The density, longitudinal speed of sound and shear modulus of 7 crystals that contain hydrogen were calculated with GPAW at the LDA level and are collected in the table.

| crystal | structure | density (g/cm³) | longitudinal speed of sound (km/s) | shear modulus (GPa) |
|---|---|---|---|---|
| Li2HF | C2/m | 1.81 | 8.387 | 50.8 |
| CaScGeH | P-6m2 | 3.64 | 5.275 | 28.5 |
| Li6H5F | C2/m | 1.18 | 9.636 | 47.1 |
| Li3HF2 | C2/c | 2.13 | 8.076 | 53.6 |
| SrAlGeH | P3m1 | 4.29 | 5.199 | 44.6 |
| BaScGeH | P-6m2 | 5.02 | 4.365 | 30.6 |
| SrScGeH | P-6m2 | 4.39 | 4.830 | 32.5 |

The longitudinal speed of sound ranges from 4.365 km/s for BaScGeH to 9.636 km/s for Li6H5F. Put in rising order of longitudinal speed of sound, the crystals are in falling order of density. The longitudinal speed of sound decreases step by step along CaScGeH 5.275 km/s, SrScGeH 4.830 km/s, BaScGeH 4.365 km/s, in which only one element changes down its group.